Calculations with PET-OMat-S in UPET give the surface energy and mean nearest-neighbour distance for each of the 11 films with (11-20) faces in the table.

| crystal | crystal structure | film | surface energy (J/m²) | mean nearest-neighbour distance (Å) |
|---|---|---|---|---|
| BaSi2(11-20) | P-3m1 | 10.1 Å | 0.4 | 2.74 |
| KLiNb2Se4(11-20) | P-3m1 | 5.3 Å | 0.7 | 2.65 |
| NiPt(11-20) | R-3m | 6.7 Å | 2.3 | 2.60 |
| Mg4TeS3(11-20) | P3m1 | 6.2 Å | 0.4 | 2.45 |
| LiCrSeS(11-20) | R3m | 5.4 Å | 0.8 | 2.37 |
| MgSnTeC(11-20) | R3m | 7.8 Å | 0.4 | 2.29 |
| TaNb2N3(11-20) | P-6m2 | 5.9 Å | 2.6 | 2.11 |
| InAgO2(11-20) | R-3m | 9.8 Å | 0.8 | 2.10 |
| MoN(11-20) | WC type | 4.3 Å | 1.9 | 2.09 |
| GaInAsN(11-20) | R3m | 3.8 Å | 0.4 | 2.06 |
| Ga2PN(11-20) | R3m | 3.6 Å | 0.4 | 1.98 |

No crystal in the table has a mean nearest-neighbour distance above that of BaSi2(11-20), which is 2.74 Å, and none has one below that of Ga2PN(11-20), which is 1.98 Å. Comparing the mean nearest-neighbour distance with the surface energy, no clear pattern appears in these data. The mean nearest-neighbour distance of TaNb2N3(11-20) (2.11 Å) is close to that of InAgO2(11-20) (2.10 Å). Their surface energy, however, differs clearly, at 2.6 J/m² against 0.8 J/m².